Table of density, mean nearest-neighbour distance and formation energy for crystals that contain tantalum

This entry covers 12 crystals that contain tantalum. Their density, mean nearest-neighbour distance and formation energy come from PBEsol calculations run in VASP. Keep in mind that these calculations say nothing about whether each crystal can be made. Some are known only from calculations.

```
crystal     structure  density (g/cm³)  mean nearest-neighbour distance (Å)  formation energy (eV/atom)
Ta2S5            Pmmn             4.65                                2.256                       −0.67
Ca2TaBiO6        Pmm2             5.76                                2.048                       −2.46
TaReTe2S2        Imm2             8.55                                2.499                       −0.58
HfTaW2O8          P-1            10.23                                1.996                       −2.46
TiTa2Nb3N6         Cm            10.34                                2.144                       −1.33
Ta3Nb3PN5          C2            11.10                                2.204                       −1.12
TaIr2MoSi2     Pmc2_1            13.88                                2.437                       −0.71
Ta3Sn           Pm-3n            15.07                                2.709                       −0.08
Ta2C            P-31m            15.20                                2.168                       −0.61
TaWCN            P31m            15.40                                2.189                       −0.70
Ta4WN5          P-6m2            15.40                                2.205                       −1.14
Ta6AlPt         P-4m2            16.00                                2.634                       −0.29
```

The largest mean nearest-neighbour distance belongs to Ta3Sn, and the smallest to HfTaW2O8. The formation energy mostly rises along with the mean nearest-neighbour distance. TaIr2MoSi2 and Ta2C go against this: TaIr2MoSi2 has a mean nearest-neighbour distance of 2.437 Å and Ta2C one of 2.168 Å, but the formation energy is −0.71 eV/atom for TaIr2MoSi2 and −0.61 eV/atom for Ta2C, so that of TaIr2MoSi2 is lower.